The table below lists the heat capacity at 300 K and Young's modulus of 18 crystals of two elements, all calculated with PET-OMAD-S in UPET 0.3.1.

```
crystal              isobaric heat capacity at 300 K (J/(K·mol of atoms))  Young's modulus (GPa)
TlBr (rock salt)                                                     26.0                   18.2
NaMg5 (P-62m)                                                        24.4                   40.7
TeSe5 (C2)                                                           24.8                   55.2
NaZn2 (cubic Laves)                                                  25.7                   56.7
YCd (CsCl type)                                                      24.9                   63.3
Mg3As2 (C2/m)                                                        23.8                   64.0
Li3Al2 (R-3m)                                                        22.2                   74.4
YBi (rock salt)                                                      24.9                   83.3
SrAl2 (cubic Laves)                                                  24.3                   86.4
InRh (CsCl type)                                                     24.6                   89.5
IrSn2 (fluorite)                                                     24.5                   95.1
Hf3Ge (Pm-3n)                                                        24.6                  131.6
Ge5C3 (P-43m)                                                        19.2                  214.3
AlN (P4_2/mnm)                                                       15.5                  236.4
RuAs2 (Pnnm)                                                         23.2                  245.1
RuO2 (rutile)                                                        18.0                  247.2
AlRu (CsCl type)                                                     22.5                  255.6
Os7Re (P-6m2)                                                        23.8                  562.9
```

In most cases, the crystals with a higher heat capacity at 300 K show a lower Young's modulus. Exceptions exist. Take YBi: its heat capacity at 300 K, 24.9 J/(K·mol of atoms), is higher than that of NaMg5, 24.4 J/(K·mol of atoms). Yet its Young's modulus, 83.3 GPa, is higher than that of NaMg5, 40.7 GPa. A further exception is Hf3Ge compared with Mg3As2. Its heat capacity at 300 K is higher, 24.6 J/(K·mol of atoms) against 23.8 J/(K·mol of atoms), but its Young's modulus of 131.6 GPa is higher than the 64.0 GPa of Mg3As2. Splitting the table, the 3 entries that contain ruthenium come out at a mean Young's modulus of 249.3 GPa, compared with 124.8 GPa for the remainder. Of all entries, Os7Re has the highest Young's modulus at 562.9 GPa, and TlBr has the lowest Young's modulus at 18.2 GPa.